The table lists the calculated outward shift of the neighbours, defect formation energy and maximum shift of a host atom of 11 point defects in crystals that contain molybdenum, obtained with SevenNet-0 in SevenNet.

```
crystal     crystal structure                                              defect  mean outward shift of neighbours (Å)  defect formation energy (eV)  max. shift of a host atom (Å)
MoTe2                       –          Te-on-Mo antisite, sheet, cell of 36 atoms                                 0.302                           0.5                           0.53
CoNi3MoSi7                R3m   Mo-on-Si antisite (site 7 of 7), cell of 36 atoms                                 0.235                          −0.4                           0.26
NbMoN2                  P-6m2                        Nb vacancy, cell of 47 atoms                                 0.031                          −0.3                           0.25
WMoB4                     R3m                        Mo vacancy, cell of 23 atoms                                −0.050                           3.2                           0.17
Nb3MoN4                  Pmm2          Nb vacancy (site 3 of 3), cell of 31 atoms                                 0.072                           2.0                           0.08
NiPtMo                   Imm2                 Mo-on-Ni antisite, cell of 27 atoms                                 0.022                           0.5                           0.07
PtIrMo6                  Pm-3                        Ir vacancy, cell of 31 atoms                                −0.053                           2.9                           0.06
WMo                      Cmmm                         W vacancy, cell of 31 atoms                                −0.054                           2.7                           0.06
TaWMo4P6                 Pmm2           P vacancy (site 2 of 4), cell of 23 atoms                                −0.039                           2.3                           0.06
WMoN2                  Pmc2_1  N vacancy (next to 2 Mo and 4 W), cell of 31 atoms                                −0.008                           1.7                           0.06
TiMoN                    P3m1                 Ti-on-Mo antisite, cell of 27 atoms                                −0.018                          −1.5                           0.03
```

- Of all entries, the Te-on-Mo antisite in MoTe2 has the largest maximum shift of a host atom and the Ti-on-Mo antisite in TiMoN the smallest maximum shift of a host atom, with 0.53 Å and 0.03 Å.
- As a tendency, a larger outward shift of the neighbours is found together with a larger maximum shift of a host atom.
- Against this tendency, the Mo vacancy in WMoB4 has a larger maximum shift of a host atom than the N vacancy in WMoN2 (0.17 Å and 0.06 Å) and still a smaller outward shift of the neighbours (−0.050 Å and −0.008 Å).